Calculated density, formation energy, effective electron mass and minimum direct gap of crystals of four elements

The table below lists the density, formation energy, effective electron mass and minimum direct gap of 10 crystals of four elements, which we calculate with PBE in CP2K 2026.2. PBE usually gives volumes slightly larger than measured, and so densities slightly too low.

| crystal | density (g/cm³) | formation energy (eV/atom) | electron mass (mₑ) | minimum direct gap (eV) |
|---|---|---|---|---|
| Cs2NaPb3I9 (P-3m1) | 4.3 | −1.08 | 0.172 | 1.409 |
| Cs2TlPb3I9 (P-3m1) | 4.7 | −1.02 | 0.173 | 1.417 |
| ScAl2InN4 (P-42m) | 4.4 | −1.04 | 0.261 | 2.502 |
| Na2TaNbO6 (P4/mmm) | 5.5 | −2.59 | 0.406 | 1.956 |
| CaTiSO2 (P4/mmm) | 3.4 | −2.45 | 0.451 | 1.292 |
| AlInCu2O4 (C2/m) | 5.6 | −1.50 | 0.481 | 0.867 |
| BaSc2HfO6 (R32) | 6.1 | −3.21 | 0.495 | 2.873 |
| HfGeSn2N4 (Cm) | 7.0 | −0.31 | 0.525 | 1.734 |
| ScAlCu2O4 (P2/m) | 4.7 | −2.16 | 0.684 | 1.971 |
| HfSiSn2O8 (C2) | 3.8 | −2.04 | 0.751 | 3.106 |

In this table, effective electron mass and density show no clear relation. HfGeSn2N4 shows the highest density in the table, at 7.0 g/cm³, while CaTiSO2 has the lowest, at 3.4 g/cm³.